The table gives volume per atom and density for 10 crystals that contain selenium, calculated with CHGNet 0.3.0 in the chgnet package. Mean atomic mass is not a calculated result. It follows from the formula.

| crystal | structure | mean atomic mass (u) | volume per atom (Å³) | density (g/cm³) |
|---|---|---|---|---|
| Cd3Se2S | P-3m1 | 87.9 | 23.1 | 6.32 |
| Cd4Se3S | P-43m | 89.8 | 29.0 | 5.14 |
| Cd6TeSe2S3 | P31m | 88.0 | 28.9 | 5.05 |
| NaCrSeS | R3m | 46.5 | 19.7 | 3.92 |
| MgCd5SeS5 | P31m | 68.8 | 26.3 | 4.34 |
| Ca2Zn2SeS3 | P3m1 | 48.3 | 26.3 | 3.05 |
| Cd6TeSe2S3 | P4/mmm | 88.0 | 24.3 | 6.02 |
| Zn5Te2Se2S | Imm2 | 77.2 | 25.3 | 5.07 |
| Cs2CdSeSO6 | R3m | 53.2 | 19.0 | 4.65 |
| Pb3Se2S | P-3m1 | 135.3 | 29.1 | 7.72 |

The density ranges from 3.05 g/cm³ for Ca2Zn2SeS3 to 7.72 g/cm³ for Pb3Se2S. On the whole, the density is higher where the mean atomic mass is higher. Not every pair follows the tendency. Cd4Se3S has a higher mean atomic mass than Cd3Se2S (89.8 u and 87.9 u), but its density is lower (5.14 g/cm³ and 6.32 g/cm³). Why is Cd4Se3S less dense than Cd3Se2S when its atoms are heavier? They take up more room, at 29.0 Å³ per atom against 23.1 Å³. Density is mean atomic mass over volume per atom, and here the volume wins.